**Crystals that contain lead: minimum direct gap, mean nearest-neighbour distance and density**

This entry gives minimum direct gap, mean nearest-neighbour distance and density for 19 crystals that contain lead. The values come from PBE calculations in CP2K. Mean atomic mass comes from the formula alone, not from the calculations.

| crystal | structure | minimum direct gap (eV) | mean nearest-neighbour distance (Å) | density (g/cm³) | mean atomic mass (u) |
|---|---|---|---|---|---|
| SrTi2PbO6 | I4mm | 1.970 | 2.04 | 6.286 | 48.7 |
| PbAs2O6 | P-31m | 2.377 | 1.95 | 6.286 | 50.3 |
| Ca2PbCl6 | P-3m1 | 4.127 | 2.92 | 3.388 | 55.6 |
| Ga2PbO4 | Cc | 3.455 | 1.93 | 6.102 | 58.7 |
| TiPbSO2 | P4mm | 1.446 | 2.17 | 6.109 | 63.8 |
| Ti2SnPb3O9 | P4mm | 2.291 | 2.04 | 7.436 | 65.3 |
| BaSn2PbO6 | Amm2 | 1.260 | 2.21 | 7.552 | 67.8 |
| Zr2HfPb3O9 | P4/mmm | 2.390 | 2.26 | 8.520 | 75.1 |
| HfSnPb2O6 | R3m | 2.913 | 2.14 | 9.276 | 80.8 |
| ZrHf2Pb3O9 | Amm2 | 2.766 | 2.12 | 9.161 | 80.9 |
| Ca2Pb | antifluorite | 0.742 | 3.34 | 4.176 | 95.8 |
| Zn3PbTe2Se2 | R3m | 0.165 | 2.62 | 5.375 | 102.1 |
| PbS | P6_3/mmc | 1.380 | 2.92 | 5.909 | 119.6 |
| Pb7SeS6 | C2/m | 0.402 | 3.02 | 7.311 | 123.0 |
| Pb4SeS3 | Cmmm | 0.412 | 3.01 | 7.492 | 125.5 |
| PbSe | P6_3/mmc | 1.092 | 3.01 | 6.420 | 143.1 |
| CdPb3Te2Se2 | R3m | 0.685 | 3.09 | 7.689 | 143.4 |
| SnPbTe2 | Pmm2 | 0.230 | 3.13 | 6.921 | 145.3 |
| TlPbI3 | cubic perovskite | 1.334 | 3.45 | 5.071 | 158.5 |

The mean nearest-neighbour distance of TlPbI3 is 3.45 Å, the largest here. The mean nearest-neighbour distance of Ga2PbO4 is 1.93 Å, the smallest here. A higher mean atomic mass mostly goes with a larger mean nearest-neighbour distance in this table. ZrHf2Pb3O9 goes against this: its mean atomic mass is higher than that of Ca2PbCl6 (80.9 u against 55.6 u), yet its mean nearest-neighbour distance is smaller (2.12 Å against 2.92 Å).